This table holds calculated maximum atomic spin moment and maximum gap near the Fermi level for 16 point defects in crystals that contain oxygen. The method is PBEsol, the program GPAW.

| crystal | crystal structure | defect | max. spin moment of an atom (μB) | max. gap near the Fermi level (eV) |
|---|---|---|---|---|
| ZrHfSiGeO8 | I-4 | Hf vacancy, cell of 47 atoms | 0.32 | 4.026 |
| La2O3 | P-3m1 | Ce-doped, cell of 30 atoms | 0.78 | 3.497 |
| Si2SnO6 | C2 | Al-doped, cell of 36 atoms | 0.11 | 3.325 |
| Mg2ZnO3 | P-3m1 | Zn vacancy, +3% biaxial strain in the (0001) plane, cell of 23 atoms | 0.13 | 3.087 |
| Al2O3 | R-3 | P-doped, cell of 40 atoms | 0.27 | 2.616 |
| CaSeO4 | I4_1/a | Se vacancy, cell of 23 atoms | 0.34 | 1.345 |
| LaTaO4 | Cmc2_1 | Ru-doped, cell of 24 atoms | 1.86 | 1.181 |
| Zr3GeO8 | I-42m | V-doped, cell of 24 atoms | 1.01 | 1.135 |
| GeSn3O8 | Pmmm | Sn vacancy (site 1 of 3), cell of 23 atoms | 0.35 | 1.033 |
| CrBO3 | R-3c | Cr vacancy, cell of 39 atoms | 2.60 | 1.017 |
| MnNiO3 | R-3 | Cd-doped, cell of 40 atoms | 2.51 | 0.736 |
| ZrMn2SnO6 | R3 | Bi-doped, cell of 40 atoms | 4.22 | 0.636 |
| Sn3PbO8 | Cmmm | Sn vacancy (site 1 of 2), cell of 23 atoms | 0.39 | 0.411 |
| GeNi2O4 | spinel | H interstitial, cell of 29 atoms | 1.54 | 0.381 |
| FeBO3 | R-3c | Mg-doped, cell of 40 atoms | 3.75 | 0.279 |
| AlFe2BiO6 | R3 | Pb-doped, cell of 40 atoms | 3.62 | 0.204 |

In most cases, the crystals with the larger maximum atomic spin moment have the smaller maximum gap near the Fermi level. Compare Ru-doped LaTaO4 with the Sn vacancy in Sn3PbO8: maximum atomic spin moment 1.86 μB against 0.39 μB, maximum gap near the Fermi level 1.181 eV against 0.411 eV. The maximum atomic spin moment of Ru-doped LaTaO4 is larger, and still its maximum gap near the Fermi level is larger. One more counterexample is given by Ce-doped La2O3 and P-doped Al2O3. The maximum atomic spin moment of Ce-doped La2O3, 0.78 μB, is larger than the 0.27 μB of P-doped Al2O3, yet the maximum gap near the Fermi level of Ce-doped La2O3, 3.497 eV, is larger than the 2.616 eV of P-doped Al2O3.